We calculated the band gap, formation energy and mean nearest-neighbour distance of 9 crystals of space group Pm. The calculations used r2SCAN+D3(BJ) and were run in VASP.

```
crystal     band gap (eV)  formation energy (eV/atom)  mean nearest-neighbour distance (Å)
BaPb3O4               2.3                      -1.721                                 2.27
ZrTiS6                0.9                      -1.364                                 2.29
ZrTiSe3S3             0.8                      -1.221                                 2.38
Re4Te3SeS4            0.0                      -0.239                                 2.46
GeSnSe2S2             0.6                      -0.347                                 2.51
NbW3Se8               0.0                      -0.600                                 2.55
HfSnTeS3              0.0                      -1.012                                 2.60
Hf2TeSeS2             0.2                      -1.570                                 2.61
W4Te7Se               0.0                      -0.149                                 2.72
```

The 4 crystals that contain tellurium have a mean band gap of 0.1 eV. The others have a mean of 0.9 eV. The mean nearest-neighbour distance and the band gap tend to move in opposite directions. A larger mean nearest-neighbour distance usually comes with a smaller band gap. Hf2TeSeS2 and Re4Te3SeS4 break the tendency. With 2.61 Å, Hf2TeSeS2 has a larger mean nearest-neighbour distance than Re4Te3SeS4, which has 2.46 Å. Yet the band gap of Hf2TeSeS2, 0.2 eV, is larger than that of Re4Te3SeS4, 0.0 eV.